# Computed elastic constant C13, mean nearest-neighbour distance and elastic constant C33 of selected crystals of space group R-3m that contain fluorine

Calculations with PET-MAD-S 1.6 in UPET were carried out for 10 crystals of space group R-3m that contain fluorine, and the resulting elastic constant C13, mean nearest-neighbour distance and elastic constant C33 are collected below.

| crystal | C13 (GPa) | mean nearest-neighbour distance (Å) | C33 (GPa) |
|---|---|---|---|
| BaMgCl2F2 | 7 | 2.61 | 8 |
| Cs2ClF | 15 | 3.16 | 29 |
| KYF4 | 30 | 2.30 | 79 |
| Li4AsF | 30 | 2.16 | 80 |
| LuYSe2F2 | 32 | 2.56 | 169 |
| KLuF4 | 33 | 2.26 | 86 |
| RbLuF4 | 34 | 2.28 | 91 |
| CsLuF4 | 35 | 2.32 | 112 |
| BaSrF4 | 45 | 2.54 | 111 |
| BaCdF4 | 61 | 2.38 | 125 |

The elastic constant C13 and the mean nearest-neighbour distance do not appear to be related in any clear way here. The mean nearest-neighbour distance is largest for Cs2ClF, with 3.16 Å, and smallest for Li4AsF, with 2.16 Å. A steady increase of the mean nearest-neighbour distance is seen when one element is replaced by the next in its group: KLuF4 2.26 Å, RbLuF4 2.28 Å, CsLuF4 2.32 Å.